# Computed formation energy and lattice parameter a of crystals of space group Fm-3m

Using SIESTA at the PW91 level, we obtain the formation energy and lattice parameter a of 13 crystals of space group Fm-3m, listed in the table. The mean atomic mass does not come from the calculations. It follows from the formula.

| crystal | mean atomic mass (u) | formation energy (eV/atom) | a (Å) |
|---|---|---|---|
| SrTi2PbO6 | 49 | −2.97 | 7.8990 |
| RbW3 | 159 | 1.98 | 6.6852 |
| BaSrHf2O6 | 68 | −3.59 | 8.3435 |
| Ba2HfPbO6 | 76 | −2.61 | 8.5683 |
| WMoO6 | 47 | −2.06 | 7.6618 |
| Cs2AuPtF6 | 77 | −1.95 | 9.0628 |
| BaSrZr2O6 | 50 | −3.52 | 8.3974 |
| Sr3In | 94 | −0.26 | 8.5759 |
| Ba2ZrTiO6 | 51 | −3.47 | 8.2389 |
| Cs2AuPtO6 | 75 | −0.49 | 8.5423 |
| VW3 | 151 | −0.09 | 6.2896 |
| Ca2TiSiO6 | 25 | −3.13 | 7.4921 |
| Ba2ZrSnO6 | 58 | −2.96 | 8.4236 |

Sorting by formation energy, we find that the mean atomic mass mostly rises along with it. A case that does not fit is the comparison of WMoO6 (formation energy −2.06 eV/atom, mean atomic mass 47 u) with BaSrHf2O6 (formation energy −3.59 eV/atom, mean atomic mass 68 u), where the higher formation energy is accompanied by a lower mean atomic mass. Averaging over the 9 crystals that contain oxygen, we obtain a formation energy of −2.76 eV/atom. The remaining crystals average −0.08 eV/atom. The largest value of the formation energy belongs to RbW3 (1.98 eV/atom) and the smallest to BaSrHf2O6 (−3.59 eV/atom).